For 6 crystals of space group P-3m1 I computed maximum zone-centre phonon frequency without LO shift, density and minimum optical phonon frequency at the SevenNet-0+D3(BJ) level in SevenNet. The table gives the values.

| crystal | max. phonon at Γ, no LO shift (cm⁻¹) | density (g/cm³) | min. optical phonon at Γ (cm⁻¹) |
|---|---|---|---|
| WTeSe | 239.68 | 9.628 | 16.8 |
| WTeS | 351.52 | 9.378 | 22.2 |
| AlInCu2O4 | 758.27 | 5.840 | 36.5 |
| Cs4TaBiF12 | 652.51 | 4.715 | -31.1 |
| TiP2O6F2 | 1097.51 | 2.807 | -39.6 |
| MgB2Cl8 | 748.26 | 2.017 | -46.7 |

On the whole, a higher minimum optical phonon frequency goes with a higher density in this table. AlInCu2O4 and WTeSe are an exception. AlInCu2O4 has the higher minimum optical phonon frequency (36.5 cm⁻¹ against 16.8 cm⁻¹). Yet its density is lower, at 5.840 g/cm³ against 9.628 g/cm³. The highest density in the table belongs to WTeSe (9.628 g/cm³), the lowest to MgB2Cl8 (2.017 g/cm³). I record imaginary phonon frequencies in the table with a negative sign. Such a frequency means that the structure, as given, is not stable.